For 6 crystals of space group P6_222 that contain oxygen, lattice parameter c, density and volume per atom were calculated with LDA in SIESTA 5.4.2. The table sums up what came out. Unlike the other columns, mean atomic mass follows from the chemical formula alone.

```
crystal	c (Å)	mean atomic mass (u)	density (g/cm³)	volume per atom (Å³)
SnO2	6.6666	50	3.8	21.75
GeO2	5.9521	35	3.6	16.00
CaSeO4	6.5035	31	3.2	15.79
CaSO4	6.1558	23	2.7	13.93
SiO2	5.5202	20	2.5	13.42
CO2	4.6321	15	3.1	7.96
```

The largest volume per atom in the table belongs to SnO2, at 21.75 Å³, and the smallest to CO2, at 7.96 Å³. There are no exceptions here: the order by mean atomic mass and the order by volume per atom are identical.